The densities of states near the Fermi level shown below were not measured but calculated, with PBE in CP2K, for 6 crystals of space group P6_3/mmc that contain nitrogen. The geometry of each crystal was taken from a previous relaxation, which used LDA as its method. The mean atomic mass in the table is not a result of the calculations. It follows directly from the chemical formula.

```
crystal  DOS within 0.2 eV of the Fermi level (states/eV per atom)  mean atomic mass (u)
WMoN2                                                        0.333                  77.0
VMoN2                                                        0.427                  43.7
NbMoN2                                                       0.307                  54.2
TiMoN2                                                       0.405                  43.0
MoN                                                          0.370                  55.0
MnMoN2                                                       0.398                  44.7
```

In most cases, the crystal with the higher density of states near the Fermi level of a pair is also the one whose mean atomic mass is lower, so one property tends to fall as the other rises. An exception can be found in WMoN2 and NbMoN2. With 0.333 states/eV per atom, WMoN2 has a higher density of states near the Fermi level than NbMoN2 with 0.307 states/eV per atom, yet its mean atomic mass (77.0 u) is higher than the mean atomic mass of NbMoN2 (54.2 u). Of all the crystals listed, VMoN2 has the highest density of states near the Fermi level (0.427 states/eV per atom) and NbMoN2 the lowest (0.307 states/eV per atom).